Calculations with PBE in GPAW 26.7.0 gave volume per atom and density for 10 crystals that contain lead. The table collects the results. Unlike the other columns, the mean atomic mass follows directly from the formula.

| crystal | mean atomic mass (u) | volume per atom (Å³) | density (g/cm³) |
|---|---|---|---|
| AlPb3 (Cu3Au type) | 162.1 | 29.014 | 9.280 |
| GePb2 (fluorite) | 162.3 | 31.188 | 8.643 |
| HfAl2PbO6 (P4/mmm) | 53.6 | 10.466 | 8.499 |
| ZrPbH3 (Cmcm) | 60.3 | 12.924 | 7.746 |
| Pb4SeS3 (Cmmm) | 125.5 | 27.718 | 7.518 |
| Sc2ZnPb (P4/mmm) | 90.6 | 21.526 | 6.991 |
| SnPbTeS (Pmmn) | 121.4 | 29.699 | 6.787 |
| BaCaTi4Pb2O12 (Amm2) | 48.8 | 13.846 | 5.848 |
| PbICl (half-Heusler) | 123.2 | 35.841 | 5.707 |
| CaTi2PbO6 (P4mm) | 43.9 | 13.381 | 5.448 |

A higher mean atomic mass mostly goes with a larger volume per atom. This is a tendency, not a strict rule. The tendency fails for AlPb3 and PbICl. The mean atomic mass is 162.1 u for AlPb3 and 123.2 u for PbICl. The volume per atom is 29.014 Å³ for AlPb3 and 35.841 Å³ for PbICl, so that of AlPb3 is smaller. At 35.841 Å³, PbICl has the largest volume per atom in the table. At the other end stands HfAl2PbO6, with 10.466 Å³.

The volumes here come from PBE. They are usually slightly too large, so the densities are slightly too low.